**Table of volume per atom and density of states near the Fermi level for crystals that contain niobium**

The following table covers 11 crystals that contain niobium and gives their volume per atom and density of states near the Fermi level as calculated with PBEsol in VASP 6.6.1. The calculations do not produce the mean atomic mass. The formula determines it.

| crystal | volume per atom (Å³) | DOS within 0.2 eV of the Fermi level (states/eV per atom) | mean atomic mass (u) |
|---|---|---|---|
| NbMoO5 (I4mm) | 18.1 | 0.3 | 38.4 |
| Nb4Ag (I4/mmm) | 17.4 | 1.1 | 95.9 |
| HfNb3Si4 (Pmmm) | 15.8 | 0.5 | 71.2 |
| TiNbIr6 (P-6m2) | 14.4 | 0.6 | 161.8 |
| Zr2Nb2C3N (R-3m) | 11.7 | 0.4 | 52.3 |
| ZrNb3C4 (Pmmm) | 11.4 | 0.4 | 52.2 |
| Nb5C2N3 (R-3m) | 10.7 | 0.4 | 53.1 |
| Nb2MoN3 (P-6m2) | 10.4 | 0.4 | 54.0 |
| TiNb2CN2 (I4/mmm) | 10.4 | 0.4 | 45.6 |
| NbMo3N4 (P-3m1) | 10.0 | 0.5 | 54.6 |
| TaNbV2C4 (C2/m) | 9.9 | 0.4 | 53.0 |

These results do not tie the volume per atom to the density of states near the Fermi level in any consistent way.